**Crystals of space group P4/nmm that contain nitrogen: lattice parameter a and basal-plane phonon-limited resistivity at 300 K**

We ran PBEsol calculations in the unnamed code on 7 crystals of space group P4/nmm that contain nitrogen, and what you see in the table are the resulting lattice parameter a and basal-plane phonon-limited resistivity at 300 K. Keep in mind that the mean atomic mass comes from the formula, not from the calculations.

| crystal | a (Å) | mean atomic mass (u) | basal-plane phonon-limited resistivity at 300 K (μΩ cm) |
|---|---|---|---|
| ZrTaN | 3.30 | 95.4 | 17.10 |
| TiMo2N | 3.05 | 63.4 | 22.12 |
| ZrInN2 | 3.22 | 58.5 | 19.56 |
| Zr2CN | 3.26 | 52.1 | 10.79 |
| ZrVN | 3.21 | 52.1 | 13.21 |
| CaGaN | 3.53 | 41.3 | 9.38 |
| Ti2CN | 3.00 | 30.4 | 12.73 |

So mean atomic mass and basal-plane phonon-limited resistivity at 300 K tend to rise together, and a higher mean atomic mass generally means a higher basal-plane phonon-limited resistivity at 300 K. If you compare ZrTaN with TiMo2N, it goes against the trend. ZrTaN has the higher mean atomic mass (95.4 u against 63.4 u), and still its basal-plane phonon-limited resistivity at 300 K (17.10 μΩ cm) is lower than that of TiMo2N (22.12 μΩ cm). Among these crystals, TiMo2N has the highest basal-plane phonon-limited resistivity at 300 K, 22.12 μΩ cm, while CaGaN has the lowest, 9.38 μΩ cm.